This memo covers 12 crystals of three elements. For each, longitudinal speed of sound, transverse speed of sound and bulk modulus were calculated with PBE+D3(BJ), using Quantum ESPRESSO.

```
crystal         structure  longitudinal speed of sound (km/s)  transverse speed of sound (km/s)  bulk modulus (GPa)
Cs2HgSe           Heusler                               2.100                               1.2               14.93
RbCdBr3  cubic perovskite                               3.197                               1.7               28.12
Ca2LiTl           Heusler                               3.639                               2.2               29.88
Ca2LiIn           Heusler                               4.401                               2.7               30.49
Na2MgF4            I4/mmm                               6.112                               3.5               57.97
In2AsP              P-4m2                               4.330                               2.3               59.47
Ga2AsP              P-4m2                               5.424                               3.2               76.39
Zn3SeS2              C222                               5.080                               2.8               80.16
GaBP2                 R3m                               7.563                               4.6              108.51
Al2PN                 R3m                               8.338                               4.6              115.30
Li2MgO2             P-3m1                               9.272                               5.8              117.65
B2PN                   Cm                              10.866                               6.2              192.89
```

The bulk modulus of B2PN is the highest in the set (192.89 GPa). The bulk modulus of Cs2HgSe is the lowest (14.93 GPa). Sorting by longitudinal speed of sound roughly sorts by bulk modulus too. A higher longitudinal speed of sound mostly means a higher bulk modulus. Na2MgF4 and Zn3SeS2 go against this. Na2MgF4 has the higher longitudinal speed of sound (6.112 km/s against 5.080 km/s), yet its bulk modulus is lower: 57.97 GPa against 80.16 GPa. Mean bulk modulus: 110.51 GPa for the 5 crystals that contain phosphorus, 51.31 GPa for the rest.